### Mean nearest-neighbour distance, minimum optical phonon frequency and bulk modulus across a set of crystals of three elements

For 9 crystals of three elements I calculated the mean nearest-neighbour distance, minimum optical phonon frequency and bulk modulus with PET-OMAD-S, using UPET 0.3.1. The results are in the table.

| crystal | mean nearest-neighbour distance (Å) | min. optical phonon at Γ (cm⁻¹) | bulk modulus (GPa) |
|---|---|---|---|
| Li3VTe4 (P-43m) | 2.5902 | 10.46 | 7.0 |
| NaSnP (P6_3mc) | 2.7132 | 35.10 | 30.5 |
| Ca4Bi2O (I4/mmm) | 2.6845 | 59.70 | 46.6 |
| ZnSiSb2 (I-42d) | 2.5953 | 60.18 | 51.6 |
| TiAl4Mo (C2/m) | 2.6278 | 134.39 | 123.2 |
| GePbC2 (P-4m2) | 2.0748 | 121.91 | 132.5 |
| Ti3NbSi8 (Pmm2) | 2.4926 | 105.70 | 138.2 |
| ScTaC2 (R-3m) | 2.2315 | 192.94 | 225.3 |
| Zr5CN4 (R-3m) | 2.2773 | 104.94 | 232.5 |

Of all the crystals in the table, NaSnP came out with the largest mean nearest-neighbour distance, 2.7132 Å, while GePbC2 came out with the smallest mean nearest-neighbour distance, 2.0748 Å. The bulk modulus and the mean nearest-neighbour distance tended to move in opposite directions: where the bulk modulus was higher, the mean nearest-neighbour distance was mostly smaller. One exception was Ca4Bi2O: its bulk modulus was higher than that of Li3VTe4 (46.6 GPa against 7.0 GPa), yet its mean nearest-neighbour distance was larger (2.6845 Å against 2.5902 Å). Another exception was Zr5CN4. Its bulk modulus of 232.5 GPa was higher than the 132.5 GPa of GePbC2, but its mean nearest-neighbour distance, 2.2773 Å, was larger than the 2.0748 Å of GePbC2.